# Films that contain zirconium and their work function and density of states near the Fermi level

The table below lists work function and density of states near the Fermi level for 6 films that contain zirconium. All values are calculated, using WC in GPAW 26.7.0. I didn't relax the structures with the method used here. They had been relaxed with r2SCAN beforehand.

| crystal | crystal structure | film | work function (eV) | DOS within 0.2 eV of the Fermi level (states/eV per atom) |
|---|---|---|---|---|
| Zr2TaGe2(100) | P4/mbm | 10.4 Å | 3.82 | 0.9 |
| ZrHfN2(010) | C2/m | 7.9 Å | 3.83 | 0.6 |
| ZrSi(001) | Pnma | 10.6 Å | 3.89 | 0.7 |
| ZrH(101) | P4_2/mmc | 10.8 Å | 3.92 | 0.8 |
| ZrTi2N3(10-10) | P-3m1 | 10.6 Å | 3.98 | 0.5 |
| ZrC(001) | rock salt | 14.0 Å | 4.06 | 0.2 |

Of all these crystals, ZrC(001) has the largest work function and Zr2TaGe2(100) the smallest. The values are 4.06 eV and 3.82 eV. There is a rough inverse trend. A larger work function mostly comes with a lower density of states near the Fermi level. ZrHfN2(010) and ZrH(101) are a counterexample. With 3.92 eV against 3.83 eV, ZrH(101) has the larger work function. But its density of states near the Fermi level is higher: 0.8 states/eV per atom, against 0.6 states/eV per atom for ZrHfN2(010).